# Crystals of space group Pa-3: density, formation energy and lattice parameter a

Using SevenNet at the SevenNet-0 level, we obtained the density, formation energy and lattice parameter a of 7 crystals of space group Pa-3, as listed below. Unlike the other columns, the mean atomic mass is obtained from the formula rather than from the calculations.

| crystal | density (g/cm³) | mean atomic mass (u) | formation energy (eV/atom) | a (Å) |
|---|---|---|---|---|
| GaSb | 5.8 | 96 | -0.054 | 7.5763 |
| PdS2 | 5.5 | 57 | -0.204 | 5.9160 |
| CoTe2 | 8.3 | 105 | -0.206 | 6.3228 |
| PdSb2 | 8.2 | 117 | -0.350 | 6.5742 |
| PbO2 | 9.8 | 80 | -0.812 | 5.4600 |
| RuO2 | 7.5 | 44 | -0.962 | 4.8979 |
| TiO2 | 4.6 | 27 | -2.908 | 4.8796 |

At 7.5763 Å, the lattice parameter a of GaSb is the largest in the table. That of TiO2, 4.8796 Å, is the smallest. Across the table, lattice parameter a and formation energy broadly rise together. One departure from this trend involves PdSb2 and PdS2: although the lattice parameter a of PdSb2 is larger (6.5742 Å versus 5.9160 Å), its formation energy, -0.350 eV/atom, is lower than that of PdS2, -0.204 eV/atom. The lattice parameter a hardly distinguishes RuO2 (4.8979 Å) from TiO2 (4.8796 Å), but the formation energy does, at -0.962 eV/atom and -2.908 eV/atom.